Crystals that contain oxygen: band gap and formation energy

Listed are 9 crystals that contain oxygen with their band gap and formation energy, as calculated with PBE in ABINIT.

\begin{tabular}{lrrr}
\hline
crystal & structure & band gap (eV) & formation energy (eV/atom) \\
\hline
CO2 & P6\_222 & 6.146 & -0.5632 \\
FeO & rock salt & 0.000 & -0.8912 \\
K3NaCr2O8 & P-3m1 & 3.040 & -2.0239 \\
Li3Al2GaO6 & P31m & 1.398 & -2.2449 \\
TaVO5 & Pmc2\_1 & 1.570 & -2.4924 \\
Li2TaNbO6 & P4mm & 1.826 & -2.5664 \\
Zr2GeO6 & C2 & 4.504 & -2.6420 \\
LuGaO3 & P6\_3/mmc & 2.248 & -2.6578 \\
ZrHfTi2O8 & I-4 & 3.216 & -3.2118 \\
\hline
\end{tabular}

Formation energy and band gap are not clearly related in these crystals. The formation energy ranges from -3.2118 eV/atom for ZrHfTi2O8 to -0.5632 eV/atom for CO2.